Below are 14 films with (010) faces with their work function and density of states near the Fermi level. All values were calculated with PBEsol in Quantum ESPRESSO 7.5.

| crystal | crystal structure | film | work function (eV) | DOS within 0.2 eV of the Fermi level (states/eV per atom) |
|---|---|---|---|---|
| Ti3NbCN3(010) | Cm | 6.0 Å | 3.6 | 0.444 |
| Ni2Pd2Si3Ge(010) | – | 11 Å, Ge at the surface | 4.7 | 0.428 |
| Nb3CN2(010) | Amm2 | 9.1 Å | 4.2 | 0.653 |
| Na6ZnSn2(010) | C2/m | 8.1 Å | 3.2 | 0.397 |
| TaNbN2(010) | Pmm2 | 7.3 Å | 4.3 | 0.535 |
| Nb2CrCN2(010) | Imm2 | 6.5 Å | 3.6 | 0.460 |
| VNi2(010) | Immm | 5.3 Å | 4.6 | 1.733 |
| HfGe2(010) | Cmcm | 14.7 Å | 4.3 | 0.335 |
| LiB2C4(010) | Amm2 | 11.8 Å | 5.9 | 0.428 |
| Ru2P(010) | Pnma | 7.7 Å | 5.0 | 1.099 |
| VW2CN2(010) | Amm2 | 7.1 Å | 4.6 | 0.532 |
| CaZrCo4Si4(010) | C2/m | 7.6 Å | 4.3 | 0.685 |
| HfNi(010) | – | 15 Å, Hf at the surface | 4.0 | 0.737 |
| AuSe(010) | – | 8 Å, Au at the surface | 5.0 | 0.280 |

As far as this table goes, knowing the work function of a crystal tells you little about its density of states near the Fermi level. If you take the 3 crystals that contain nickel, their mean density of states near the Fermi level comes to 0.966 states/eV per atom, against 0.532 states/eV per atom for the remainder. The density of states near the Fermi level is highest for VNi2(010), at 1.733 states/eV per atom, and lowest for AuSe(010), at 0.280 states/eV per atom.